Volume per atom and band gap of crystals of space group Cm

Using LDA as implemented in CP2K 2026.2, the volume per atom and band gap of 12 crystals of space group Cm were calculated. The results are shown below. The mean atomic mass follows from the formula, so it is not a calculated result.

| crystal | volume per atom (Å³) | mean atomic mass (u) | band gap (eV) |
|---|---|---|---|
| ScAlO3 | 10.37 | 23.99 | 3.1 |
| ScAlGaInN4 | 10.16 | 39.06 | 1.8 |
| In2SiGeO7 | 12.14 | 40.21 | 2.5 |
| ScIn3O6 | 12.58 | 48.54 | 1.8 |
| Ge7SnC4 | 15.30 | 56.26 | 0.0 |
| Ga3BAs3N | 17.11 | 57.34 | 0.0 |
| AlGa2InSe6 | 22.81 | 75.51 | 0.7 |
| AlIn4As3P2 | 25.34 | 77.30 | 0.3 |
| Cd3Hg3SeS5 | 25.13 | 98.19 | 0.0 |
| GaCuI3Br | 28.38 | 98.98 | 0.0 |
| BiSb3Te3SeS2 | 27.83 | 110.02 | 0.3 |
| Bi2Sb2Te5Se | 30.97 | 137.85 | 0.0 |

In general, the volume per atom tends to be larger where the mean atomic mass is higher, though not in every case. For ScAlGaInN4 (mean atomic mass 39.06 u, volume per atom 10.16 Å³) and ScAlO3 (mean atomic mass 23.99 u, volume per atom 10.37 Å³), the tendency fails: the higher mean atomic mass belongs to ScAlGaInN4, yet its volume per atom is smaller. For the 3 crystals in the table that contain scandium, the mean volume per atom comes to 11.04 Å³. The remaining crystals have a mean of 22.78 Å³. Among these crystals, Bi2Sb2Te5Se has the largest volume per atom, at 30.97 Å³, and ScAlGaInN4 the smallest, at 10.16 Å³.

The calculations say nothing about whether all of these crystals can be made. A number of them are known only in theory.